Calculations with PBEsol in VASP were made for 9 crystals of space group P-6m2 that contain lead, and the mean nearest-neighbour distance, degree of spin polarisation near the Fermi level and density obtained from them are listed below.

```
crystal,mean nearest-neighbour distance (Å),degree of spin polarisation (%),density (g/cm³)
HgOs4Pb,2.58,3,19.549
Co2Pt2GePb,2.52,52,14.210
HgRu4Pb,2.58,14,13.893
Fe4HgPb,2.56,58,11.816
Mn3Fe3Pb2,2.49,27,11.047
Cr4AlPbC2,2.17,2,8.028
TiPbN2,2.22,41,7.782
VAg2PbO4,2.08,98,7.196
MnGa2PbO6,2.02,0,6.814
```

Of all the crystals listed, VAg2PbO4 had the highest degree of spin polarisation near the Fermi level and MnGa2PbO6 the lowest. In this table, knowing the mean nearest-neighbour distance of a crystal said little about its degree of spin polarisation near the Fermi level. With a mean nearest-neighbour distance of 2.58 Å for HgRu4Pb and 2.56 Å for Fe4HgPb, the two were almost equal in this respect, yet their degree of spin polarisation near the Fermi level differed clearly, at 14 % against 58 %.

Whether every one of these crystals could be made was not settled by such calculations. Some were known only on paper.